**Formation energy, volume per atom and maximum zone-centre phonon frequency without LO shift for a set of crystals that contain tin**

The data cover 12 crystals that contain tin. For each one the table gives the formation energy, volume per atom and maximum zone-centre phonon frequency without LO shift. We calculated them with SevenNet-l3i5, using SevenNet 0.13.0.

```
crystal,structure,formation energy (eV/atom),volume per atom (Å³),"max. phonon at Γ, no LO shift (cm⁻¹)"
Sn4PbSe5,I4/mmm,-0.458,28.3,133
Sn2TeN,Pmm2,0.340,22.7,258
ZrHf2SnS8,R3m,-1.042,21.1,337
ZnCdNiSn,P3m1,-0.069,19.6,244
Ti2Ga2GeSn,P4mm,-0.396,18.0,293
Co5Au4Sn3,P3m1,0.194,16.5,217
Zr2SnPb3O9,Amm2,-2.082,14.9,711
BaHf2SnO6,P4/mmm,-2.899,14.5,708
CaSn2PbO6,P4mm,-1.731,14.0,677
IrSnO4,Cmmm,-1.153,11.9,740
Al2SnPbO6,R32,-1.981,11.0,750
SiGeSn2O8,Pmmm,-1.771,10.7,802
```

As a rule of thumb, a higher maximum zone-centre phonon frequency without LO shift comes with a lower formation energy in this table. Some crystals do not follow it. The trend does not hold for Sn2TeN and Sn4PbSe5. Maximum zone-centre phonon frequency without LO shift: 258 cm⁻¹ for Sn2TeN, 133 cm⁻¹ for Sn4PbSe5. Formation energy: 0.340 eV/atom for Sn2TeN, -0.458 eV/atom for Sn4PbSe5. So Sn2TeN has the higher maximum zone-centre phonon frequency without LO shift, but its formation energy is higher. For the 6 crystals that contain oxygen, the formation energy averages -1.936 eV/atom. For the remaining crystals it averages -0.239 eV/atom.